The table lists the maximum zone-centre phonon frequency without LO shift and volume per atom of 11 crystals of four elements. All values were calculated with PBE+D3(BJ) in VASP.

```
crystal,structure,"max. phonon at Γ, no LO shift (cm⁻¹)",volume per atom (Å³)
BaAlGeH,P3m1,1271,20.88
PtSnSe2S2,Pm,308,21.26
CdHgI2Br2,P-4m2,168,36.64
LiYNCl,R3m,459,15.88
GaInTeSe,P3m1,251,29.66
GaAgSeS,Amm2,292,20.16
GaBPN,R3m,904,11.75
ZrHfSe2S2,Pm,306,23.13
AlGaSbAs,P3m1,327,25.71
TaInAs2Cl2,Pm,249,25.62
ZnCdAsI,R3m,255,30.61
```

A higher maximum zone-centre phonon frequency without LO shift usually goes with a smaller volume per atom in this table. Not all pairs follow the trend. AlGaSbAs has a higher maximum zone-centre phonon frequency without LO shift than GaAgSeS (327 cm⁻¹ vs. 292 cm⁻¹). Its volume per atom is larger, though: 25.71 Å³ vs. 20.16 Å³. The maximum zone-centre phonon frequency without LO shift spans from 168 cm⁻¹ for CdHgI2Br2 to 1271 cm⁻¹ for BaAlGeH.